### Poisson's ratio and Young's modulus in a set of crystals of space group Pm-3m

Listed here are 13 crystals of space group Pm-3m with their Poisson's ratio and Young's modulus, calculated at the PBE level using VASP.

| crystal | Poisson's ratio | Young's modulus (GPa) |
|---|---|---|
| K8SeO3 | 0.366 | 18 |
| Na8S3O | 0.271 | 42 |
| Pb4SeS3 | 0.262 | 73 |
| BaEu3O4 | 0.249 | 135 |
| Li4I3Cl | 0.244 | 33 |
| Mg3ZnSe4 | 0.241 | 98 |
| Ta3MoC4 | 0.231 | 528 |
| Sc3GaSi | 0.229 | 96 |
| ScGa3N4 | 0.228 | 319 |
| Ga3AlN4 | 0.218 | 372 |
| Sc4SeN3 | 0.206 | 262 |
| Sc3AlN | 0.188 | 204 |
| Yb3SnO | 0.166 | 125 |

- At 0.366, the Poisson's ratio of K8SeO3 is the highest in the set. The lowest Poisson's ratio belongs to Yb3SnO, with 0.166.
- A higher Young's modulus usually goes with a lower Poisson's ratio in this table.
- Ta3MoC4 does not fit this tendency: its Young's modulus is higher than that of Yb3SnO (528 GPa against 125 GPa), yet its Poisson's ratio is higher (0.231 against 0.166).
- Of the crystals in the table, 4 contain selenium. Their mean Poisson's ratio is 0.269, compared with 0.225 for the remaining ones.